The table below lists the outward shift of the neighbours and defect formation energy of 15 point defects in crystals that contain zirconium, as calculated with PBE in the unnamed code.

<table>
<tr><th>crystal</th><th>crystal structure</th><th>defect</th><th>mean outward shift of neighbours (Å)</th><th>defect formation energy (eV)</th></tr>
<tr><td>Ba2ZrTiO6</td><td>Fm-3m</td><td>Zr vacancy, cell of 39 atoms</td><td>0.1</td><td>14.80</td></tr>
<tr><td>ZrBe5</td><td>P6/mmm</td><td>Be vacancy (8-fold site), cell of 53 atoms</td><td>0.0</td><td>2.24</td></tr>
<tr><td>Zr2NbMoC4</td><td>C2/m</td><td>C vacancy (next to 2 Mo, 1 Nb and 3 Zr), cell of 31 atoms</td><td>0.1</td><td>-0.11</td></tr>
<tr><td>ZrHfC2</td><td>R-3m</td><td>Zr-on-Hf antisite, +1% biaxial strain in the (0001) plane, cell of 32 atoms</td><td>0.0</td><td>0.10</td></tr>
<tr><td>Zr6HfC2N5</td><td>Cm</td><td>N vacancy (site 5 of 5), cell of 27 atoms</td><td>0.1</td><td>3.03</td></tr>
<tr><td>ZrHf5N6</td><td>P-62m</td><td>Hf vacancy (site 2 of 2), cell of 35 atoms</td><td>0.1</td><td>3.47</td></tr>
<tr><td>ZrHfO4</td><td>Pc</td><td>O vacancy (site 3 of 4), cell of 23 atoms</td><td>0.0</td><td>6.04</td></tr>
<tr><td>ZrO2</td><td>P2_1/c</td><td>O vacancy (3-fold site), cell of 23 atoms</td><td>0.0</td><td>6.08</td></tr>
<tr><td>ZrTa3C4</td><td>P2_1/m</td><td>Ta vacancy (site 2 of 3), cell of 31 atoms</td><td>0.1</td><td>4.79</td></tr>
<tr><td>ZrTe5</td><td>–</td><td>Te vacancy (next to 1 Te and 2 Zr), sheet, cell of 35 atoms</td><td>-0.4</td><td>0.18</td></tr>
<tr><td>Zr2Hf2N3</td><td>R3m</td><td>Zr vacancy (3-fold site), −0.8% biaxial strain in the (0001) plane, cell of 27 atoms</td><td>0.1</td><td>3.10</td></tr>
<tr><td>ZrHf3C4</td><td>Pmmm</td><td>C vacancy (site 1 of 3), cell of 31 atoms</td><td>0.1</td><td>1.25</td></tr>
<tr><td>ZrCo2Si2</td><td>Fmmm</td><td>Si vacancy, −1% biaxial strain in the (110) plane, cell of 24 atoms</td><td>-0.1</td><td>3.37</td></tr>
<tr><td>Zr6MnTe2</td><td>P-62m</td><td>Mn-on-Te antisite, cell of 27 atoms</td><td>-0.1</td><td>2.68</td></tr>
<tr><td>ZrHfTi2O8</td><td>I-4</td><td>O vacancy (site 2 of 2), cell of 23 atoms</td><td>-0.1</td><td>5.46</td></tr>
</table>

The values of the defect formation energy and of the outward shift of the neighbours appear largely unrelated in the present selection. At the upper end of the defect formation energy values stands the Zr vacancy in Ba2ZrTiO6, with 14.80 eV. At the lower end stands the C vacancy in Zr2NbMoC4, with -0.11 eV. These are neutral defects. Their energies are referenced to atoms exchanged with the pure elements.